The following table contains calculated formation energy, mean nearest-neighbour distance and transverse speed of sound for 12 crystals of space group Amm2. The calculations were done with PET-OMAD-S in UPET 0.3.1. Unlike the other columns, the mean atomic mass was not calculated but obtained from the formula.

| crystal | mean atomic mass (u) | formation energy (eV/atom) | mean nearest-neighbour distance (Å) | transverse speed of sound (km/s) |
|---|---|---|---|---|
| Cd4SeS3 | 78.10 | −0.61 | 2.5357 | 1.8 |
| CdCu2SnTeSe3 | 90.34 | −0.28 | 2.4707 | 1.8 |
| Li2Nb3TeS6 | 51.05 | −1.18 | 2.4717 | 2.2 |
| TaNbSi2 | 82.51 | −0.40 | 2.6301 | 2.5 |
| Sc3CuAu2Si3 | 75.18 | −0.81 | 2.5526 | 3.0 |
| Ta2Si3Ge | 86.46 | −0.42 | 2.6866 | 3.3 |
| Ti2Ru3MoSi3 | 64.35 | −0.72 | 2.4683 | 3.4 |
| HfV3Si8 | 46.33 | −0.46 | 2.4560 | 3.9 |
| Nb3B2C | 52.06 | −0.39 | 1.9631 | 4.1 |
| V2Si3Ge | 43.13 | −0.44 | 2.5434 | 4.7 |
| Ti2NbCN2 | 38.11 | −1.46 | 2.1196 | 5.0 |
| TiVB2 | 30.11 | −0.90 | 2.0311 | 6.0 |

For Li2Nb3TeS6 and Nb3B2C I obtain nearly equal mean atomic masses (51.05 u and 52.06 u) but distinctly different transverse speeds of sound, namely 2.2 km/s and 4.1 km/s. Crystals with a higher mean atomic mass tend to have a lower transverse speed of sound, although the trend is not without exceptions. The tendency does not hold for Ta2Si3Ge and Li2Nb3TeS6. The mean atomic mass of Ta2Si3Ge is higher (86.46 u, against 51.05 u for Li2Nb3TeS6). Its transverse speed of sound is higher (3.3 km/s, against 2.2 km/s).